This table holds calculated minimum optical phonon frequency and volume per atom for 12 crystals of two elements. The method was r2SCAN, and the unnamed program. Unlike the other columns, the mean atomic mass was not calculated but derived from the formula.

| crystal | mean atomic mass (u) | min. optical phonon at Γ (cm⁻¹) | volume per atom (Å³) |
|---|---|---|---|
| Rb3As (P6_3/mmc) | 82.8 | 35.85 | 43.01 |
| Ge7Pb (Pmm2) | 89.5 | 42.95 | 24.88 |
| SrB6 (Pm-3m) | 21.8 | 168.11 | 10.50 |
| LaGe2 (I4_1/amd) | 94.7 | 59.45 | 24.11 |
| CdO (R3m) | 64.2 | 33.51 | 16.29 |
| Re3Ge (Pm-3n) | 157.8 | −68.23 | 14.65 |
| Si3Sn (R3m) | 50.7 | 83.59 | 23.53 |
| Ti2Cd (I4/mmm) | 69.4 | 104.06 | 18.17 |
| YB6 (Pm-3m) | 22.0 | 117.98 | 9.77 |
| TiS2 (rutile) | 37.3 | 51.77 | 19.63 |
| WB4 (Immm) | 45.4 | 299.07 | 8.54 |
| Ge3Sn (P2/m) | 84.1 | 41.43 | 25.81 |

Among these crystals the minimum optical phonon frequency is highest for WB4 (299.07 cm⁻¹) and lowest for Re3Ge (−68.23 cm⁻¹). As a tendency, the crystals whose mean atomic mass is higher show a lower minimum optical phonon frequency. An exception is found in LaGe2 and CdO: the mean atomic mass of LaGe2 is higher (94.7 u against 64.2 u), but its minimum optical phonon frequency of 59.45 cm⁻¹ is higher than the 33.51 cm⁻¹ of CdO. A mean minimum optical phonon frequency of 195.05 cm⁻¹ is found for the 3 crystals that contain boron, and one of 42.71 cm⁻¹ for the others.

A remark on the table that follows: imaginary phonon frequencies are recorded as negative numbers. Their presence means that the structure is unstable in the form considered.